What follows is a table of 7 point defects in crystals that contain oxygen with their distance to the site's neighbours, change in volume per atom and maximum gap near the Fermi level, each value calculated with r2SCAN0 in the unnamed plane-wave code.

```
crystal     crystal structure                      defect  mean distance to neighbours (Å)  change in volume (%)  max. gap near the Fermi level (eV)
AlAgO2                 Pna2_1  Ga-doped, cell of 32 atoms                             1.82                   0.8                                3.40
Sc2O3                    C2/m  Se-doped, cell of 45 atoms                             2.50                   3.3                                4.96
Bi2SiO5                Cmc2_1  Ge-doped, cell of 32 atoms                             1.73                   1.7                                5.13
NbGaO4                   C2/m  Se-doped, cell of 36 atoms                             2.35                   3.8                                4.12
ZrSiO4               I4_1/amd   C-doped, cell of 36 atoms                             1.77                   1.3                                4.07
Ba3SrTa2O9             P6_3/m  Se-doped, cell of 30 atoms                             2.80                   3.3                                4.42
InGaZnO4                  R3m  Li-doped, cell of 49 atoms                             2.00                   0.1                                2.48
```

The change in volume per atom follows the maximum gap near the Fermi level fairly well, in the sense that crystals whose maximum gap near the Fermi level is larger mostly have a larger change in volume per atom too. Ge-doped Bi2SiO5 and Se-doped NbGaO4 go against the trend. With a maximum gap near the Fermi level of 5.13 eV, Ge-doped Bi2SiO5 lies above Se-doped NbGaO4 at 4.12 eV, while its change in volume per atom is smaller, at 1.7 % against 3.8 %. A similar maximum gap near the Fermi level does not guarantee a similar change in volume per atom: Se-doped NbGaO4 and C-doped ZrSiO4 have maximum gaps near the Fermi level of 4.12 eV and 4.07 eV but changes in volume per atom of 3.8 % and 1.3 %. Ge-doped Bi2SiO5 comes out with the largest maximum gap near the Fermi level in the table (5.13 eV), and Li-doped InGaZnO4 with the smallest maximum gap near the Fermi level (2.48 eV).